Below are 14 crystals of two elements. Their elastic constant C44, elastic constant C33 and transverse speed of sound were calculated with PET-OMat-S. The program was UPET.

| crystal | C44 (GPa) | C33 (GPa) | transverse speed of sound (km/s) |
|---|---|---|---|
| TaN (P-62m) | 192.55 | 645 | 3.579 |
| CoRu (P4/nmm) | 182.70 | 285 | 3.470 |
| Fe7Ru (P-6m2) | 107.68 | 231 | 3.575 |
| Ru5Mo3 (R32) | 92.13 | 333 | 2.167 |
| Fe4Pd (I4/mmm) | 84.87 | 192 | 2.338 |
| AlMo2 (I4/mmm) | 76.22 | 222 | 3.112 |
| Ge3C (P-4m2) | 70.83 | 139 | 2.991 |
| Ta2Mo (P-3m1) | 69.80 | 261 | 2.030 |
| Co6Cu (P-3m1) | 67.46 | 320 | 3.033 |
| NiAg (R-3m) | 41.83 | 227 | 2.274 |
| Ta2Cu (P4/mmm) | 39.61 | 210 | 1.689 |
| HfAu3 (R-3m) | 38.79 | 225 | 1.260 |
| PdTe2 (CdI2 type) | 27.22 | 67 | 1.858 |
| TiH2 (I4/mmm) | 1.05 | 133 | 1.555 |

As a rule, a higher elastic constant C44 goes with a higher transverse speed of sound in this table. The tendency does not hold for Ru5Mo3 and Co6Cu. The elastic constant C44 of Ru5Mo3 is 92.13 GPa, that of Co6Cu is 67.46 GPa. The transverse speed of sound of Ru5Mo3 is 2.167 km/s, that of Co6Cu is 3.033 km/s, so it is lower for Ru5Mo3. Ta2Mo and NiAg are another exception. Ta2Mo has the higher elastic constant C44, with 69.80 GPa against 41.83 GPa. Yet its transverse speed of sound of 2.030 km/s is lower than that of NiAg, which is 2.274 km/s. The elastic constant C44 of Ge3C is 70.83 GPa, close to the 69.80 GPa of Ta2Mo. Yet the transverse speed of sound of Ge3C is 2.991 km/s, while that of Ta2Mo is 2.030 km/s.